**Survey of change in volume per atom, distance to the site's neighbours and maximum gap near the Fermi level across point defects in crystals that contain sulfur**

For 9 point defects in crystals that contain sulfur, the change in volume per atom, distance to the site's neighbours and maximum gap near the Fermi level were calculated with HSE06+D3(BJ) using the unnamed code, and the results are collected in the table below.

| crystal | crystal structure | defect | change in volume (%) | mean distance to neighbours (Å) | max. gap near the Fermi level (eV) |
|---|---|---|---|---|---|
| GeS2 | P4_2/nmc | Se-doped, cell of 24 atoms | 0.91 | 2.3399 | 1.989 |
| HfS2 | CdI2 type | Se-doped, cell of 27 atoms | 0.76 | 2.6472 | 1.515 |
| HfS3 | P2_1/m | Te-doped, cell of 32 atoms | 2.35 | 2.8080 | 1.540 |
| SiS2 | P2_1/c | Ga-doped, cell of 36 atoms | 0.16 | 2.2726 | 3.131 |
| NbS3 | P-1 | 12.5% Zr | -0.22 | 2.5898 | 0.585 |
| Hf2PtS6 | P-3m1 | I-doped, cell of 36 atoms | 1.73 | 2.8880 | 0.893 |
| TiS2 | CdI2 type | Se-doped, cell of 27 atoms | 0.96 | 2.5171 | 0.383 |
| S | P3_221 | Co-doped, cell of 27 atoms | -1.99 | 2.2385 | 1.895 |
| SnS2 | R-3m | Ir-doped, cell of 36 atoms | -1.79 | 2.3695 | 1.422 |

At 2.8880 Å, the distance to the site's neighbours of I-doped Hf2PtS6 exceeds that of every other entry, and at 2.2385 Å, the distance to the site's neighbours of Co-doped S is below all the rest. There is a general tendency for the change in volume per atom to be larger where the distance to the site's neighbours is larger, although the pattern is not strict. One departure from the trend involves NbS3 with 12.5% Zr and Se-doped GeS2. The distance to the site's neighbours is 2.5898 Å for NbS3 with 12.5% Zr and 2.3399 Å for Se-doped GeS2, whereas the change in volume per atom is -0.22 % and 0.91 % respectively, so the change in volume per atom of NbS3 with 12.5% Zr is smaller despite its larger distance to the site's neighbours. Likewise, Se-doped HfS2 has a larger distance to the site's neighbours than Se-doped TiS2 (2.6472 Å and 2.5171 Å respectively), whereas its change in volume per atom, at 0.76 %, is smaller than that of Se-doped TiS2, at 0.96 %. A mean distance to the site's neighbours of 2.7811 Å is found for the 3 crystals that contain hafnium, and one of 2.3879 Å for those that do not.